A table of crystals that contain iodine and their formation energy, mean nearest-neighbour distance and band gap

We calculated the formation energy, mean nearest-neighbour distance and band gap of 9 crystals that contain iodine. The method was PBE, and the program was GPAW. The results fill the table below. One caution applies. Some of these crystals exist only on paper, and calculations like these do not reveal which ones can be made.

| crystal | formation energy (eV/atom) | mean nearest-neighbour distance (Å) | band gap (eV) |
|---|---|---|---|
| Pb2IN (R-3m) | 0.1630 | 2.8375 | 0.0 |
| PdPtAsI (P3m1) | -0.0753 | 2.7000 | 0.0 |
| InI (P6_3/mmc) | -0.5344 | 3.4421 | 2.1 |
| Nb2Se8I (I422) | -0.5959 | 2.5345 | 0.0 |
| Rb2Au2I3Cl3 (Fmm2) | -0.9265 | 2.7438 | 0.6 |
| NaSnIBr2 (P4/mmm) | -0.9391 | 3.1842 | 0.2 |
| CsMnI3 (P6_3/mmc) | -1.0382 | 3.1636 | 1.9 |
| Rb2Sn2I3Cl3 (Pmmm) | -1.2053 | 3.1251 | 0.2 |
| Ba2SeI2 (Ibam) | -1.9049 | 3.2742 | 2.6 |

There is a clear trend. A larger band gap tends to come with a larger mean nearest-neighbour distance. A few crystals may break it. The tendency does not hold for Rb2Au2I3Cl3 and NaSnIBr2. With 0.6 eV against 0.2 eV, Rb2Au2I3Cl3 has the larger band gap, but with 2.7438 Å against 3.1842 Å, its mean nearest-neighbour distance is smaller.